**Table of Drude plasma energy, product of resistivity and mean free path and density for crystals that contain tantalum**

Calculated values of Drude plasma energy, product of resistivity and mean free path and density for 20 crystals that contain tantalum follow. Method: r2SCAN, program: unnamed code.

```
crystal	structure	Drude plasma energy (eV)	resistivity × mean free path (×10⁻¹⁶ Ω m²)	density (g/cm³)
TaW2	CdI2 type	7.2	9.1	18.5
TaW	P4/nmm	7.5	7.3	18.0
Ta2WMo	Heusler	7.9	6.6	15.9
TaNbW2	F-43m	7.9	6.5	15.9
TaW2C3	P-6m2	4.1	14.2	15.1
TaWC2	Pmm2	5.1	8.5	14.8
Ta2CuRu	Cmmm	5.8	8.7	14.3
TaWMo2	P2/m	6.8	9.9	14.3
Ta3CN2	Amm2	3.7	20.1	13.9
TiTaRuW	F-43m	5.3	11.7	13.7
TaWMoN3	P3m1	5.4	8.9	13.4
Ta3AlRu2	P4/mmm	3.9	14.5	13.2
Ti2Ta3	I4/mmm	6.1	5.2	12.1
TaNbMo2	Cmm2	7.2	7.3	11.6
HfTaVC3	Imm2	5.1	10.6	11.4
TaNb2Mo3	P4/mmm	7.8	7.1	10.9
TaAlCu	Imma	3.7	15.4	10.5
TiTaNb2	Heusler	7.7	4.1	9.7
TaSiC2	P3m1	3.7	14.5	7.9
TaNbSi2	P-6m2	4.7	10.7	6.6
```

Where the product of resistivity and mean free path is larger, the Drude plasma energy is usually lower. TaW and Ti2Ta3 go against this: TaW has the larger product of resistivity and mean free path (7.3 ×10⁻¹⁶ Ω m² against 5.2 ×10⁻¹⁶ Ω m²), yet its Drude plasma energy is higher, 7.5 eV against 6.1 eV. Likewise, TaWMo2 has a larger product of resistivity and mean free path than TaWC2, with 9.9 ×10⁻¹⁶ Ω m² against 8.5 ×10⁻¹⁶ Ω m², but a higher Drude plasma energy, with 6.8 eV against 5.1 eV. Ta3CN2 has the largest product of resistivity and mean free path in the table, 20.1 ×10⁻¹⁶ Ω m², and TiTaNb2 the smallest, 4.1 ×10⁻¹⁶ Ω m².